**Calculated change in volume per atom and distance to the site's neighbours of point defects in crystals that contain silicon**

Listed here are change in volume per atom and distance to the site's neighbours for 10 point defects in crystals that contain silicon. They were obtained from calculations with UPET at the PET-OMat-S level.

| crystal | crystal structure | defect | change in volume (%) | mean distance to neighbours (Å) |
|---|---|---|---|---|
| MoSi2 | P6_222 | 16.7% V | −0.93 | 2.61 |
| BaSi2 | Pnma | Pt-doped, cell of 24 atoms | −0.03 | 2.50 |
| NaAlSi | P4/nmm | Ga-doped, +0.75% biaxial strain in the (001) plane, cell of 24 atoms | −0.01 | 2.60 |
| HfSiO4 | I4_1/amd | Au-doped, cell of 48 atoms | 0.27 | 2.33 |
| Si7Ge | R-3m | As-doped, cell of 32 atoms | 0.73 | 2.58 |
| HfSiC2 | P3m1 | Al-doped, cell of 32 atoms | 0.76 | 2.09 |
| Ti2Si3Ge | C222 | Ga-doped, cell of 24 atoms | 1.00 | 2.88 |
| CoSi2 | fluorite | Mo-doped, cell of 24 atoms | 3.40 | 2.54 |
| Ni2SiO4 | spinel | Sn-doped, cell of 28 atoms | 5.03 | 1.97 |
| NiSi | P2_13 | 12.5% Al | 5.97 | 2.62 |

Within this set, the distance to the site's neighbours does not follow the change in volume per atom in any evident way. At the upper end of the change in volume per atom range is NiSi with 12.5% Al with 5.97 %. At the lower end is MoSi2 with 16.7% V with −0.93 %.